For 9 crystals of space group P-43m, the maximum instantaneous d-shell moment and maximum lasting d-shell moment were calculated with PBEsol+DMFT using w2dynamics 1.1.5 on the bands of Quantum ESPRESSO 7.5, and the results are collected in the table below. Prior to these calculations, the crystal structures were relaxed with r2SCAN. The DMFT results are for the paramagnetic state at 600 K. Unlike the other columns, the mean atomic mass is not calculated but is determined by the formula alone.

```
crystal      max. instantaneous moment of a d shell (μB)  max. lasting moment of a d shell (μB)  mean atomic mass (u)
Ni4Si5Ge3                                            1.0                                   0.02                  49.4
Mn3BeSe4                                             4.8                                   4.81                  61.2
NaLuRhSb                                             1.1                                   0.06                 105.7
Mn8Co4Si3Ge                                          3.2                                   2.87                  52.0
In7Au4Pd                                             0.6                                   0.01                 141.5
MnBe3Se4                                             4.8                                   4.78                  49.7
CuBC4N4                                              0.3                                   0.00                  17.8
Mn8Co4SiGe3                                          3.6                                   3.39                  57.6
InAu4Pd7                                             0.7                                   0.04                 137.3
```

The mean maximum instantaneous d-shell moment is 4.1 μB for the 4 crystals that contain manganese and 0.7 μB for those that do not. In most cases, a larger maximum instantaneous d-shell moment is accompanied by a larger maximum lasting d-shell moment. Ni4Si5Ge3 departs from this tendency: its maximum instantaneous d-shell moment is larger than that of InAu4Pd7 (1.0 μB against 0.7 μB), yet its maximum lasting d-shell moment is smaller (0.02 μB against 0.04 μB). The present calculations say nothing about whether each crystal can be synthesised, and certain of them exist only on paper.